Crystals of the Cu3Au type: calculated density of states near the Fermi level, Fermi velocity and volume per atom

We calculate the density of states near the Fermi level, Fermi velocity and volume per atom of 7 crystals of the Cu3Au type with r2SCAN+rVV10, using VASP, and collect the results in the table below. You do not need a calculation for the mean atomic mass, since the formula already gives it.

```
crystal  DOS within 0.2 eV of the Fermi level (states/eV per atom)  mean Fermi velocity (×10⁵ m/s)  mean atomic mass (u)  volume per atom (Å³)
Zn3Sb                                                          0.3                            12.7                    79                18.039
TaZn3                                                          0.3                             6.3                    94                14.580
PtRu3                                                          1.0                             6.1                   125                13.840
Ru3W                                                           0.8                             5.1                   122                14.061
HfZn3                                                          0.6                             5.1                    94                15.763
ZrZn3                                                          0.6                             4.6                    72                16.263
TiZn3                                                          0.7                             3.8                    61                14.465
```

The volume per atom and the density of states near the Fermi level mostly move in opposite directions: where the volume per atom is larger, the density of states near the Fermi level is usually lower. ZrZn3 does not fit this tendency: its volume per atom is larger than that of TaZn3 (16.263 Å³ against 14.580 Å³), yet its density of states near the Fermi level is higher, 0.6 states/eV per atom against 0.3 states/eV per atom. Only one element changes in TiZn3 14.465 Å³, ZrZn3 16.263 Å³, HfZn3 15.763 Å³, moving down its group, yet the volume per atom goes up at some steps and down at others. The volume per atom ranges from 13.840 Å³ for PtRu3 up to 18.039 Å³ for Zn3Sb.